Crystals of space group Pm-3m that contain carbon: shear modulus, lattice parameter a and bulk modulus

We consider here 18 crystals of space group Pm-3m that contain carbon, whose shear modulus, lattice parameter a and bulk modulus were computed with MACE-MPA-0 in MACE and are listed in the table that follows.

| crystal | shear modulus (GPa) | a (Å) | bulk modulus (GPa) |
|---|---|---|---|
| Mn3AlC | 98 | 3.84 | 165 |
| Mn3GaC | 91 | 3.87 | 160 |
| Ni3PbC | 42 | 3.95 | 154 |
| Ti3AlC | 87 | 4.15 | 158 |
| Ti3AuC | 73 | 4.15 | 177 |
| HgPd3C | 33 | 4.17 | 134 |
| Si3GeC4 | 162 | 4.19 | 177 |
| Ta4C | 51 | 4.31 | 258 |
| Ti4C3N | 210 | 4.31 | 289 |
| SiGe3C4 | 117 | 4.37 | 187 |
| TaMo3C4 | 152 | 4.40 | 360 |
| TaNb3C4 | 189 | 4.50 | 349 |
| Hf3MoC4 | 208 | 4.57 | 312 |
| Hf4C3N | 216 | 4.61 | 304 |
| Hf3NbC4 | 204 | 4.61 | 296 |
| Zr4C3N | 190 | 4.69 | 269 |
| In4CN3 | 93 | 4.70 | 169 |
| Ta4Si3C | 101 | 4.91 | 189 |

Of the crystals in the table, TaMo3C4 has the highest bulk modulus, at 360 GPa, and HgPd3C the lowest, at 134 GPa. There is a general tendency for the bulk modulus to be higher in those crystals whose shear modulus is higher. Compare Mn3AlC with Ta4C. With 98 GPa against 51 GPa, Mn3AlC has a higher shear modulus, yet its bulk modulus of 165 GPa is lower than the 258 GPa of Ta4C. Likewise, Ti4C3N has a higher shear modulus than TaMo3C4 (210 GPa and 152 GPa respectively), but the bulk modulus of Ti4C3N, at 289 GPa, is lower than that of TaMo3C4, at 360 GPa.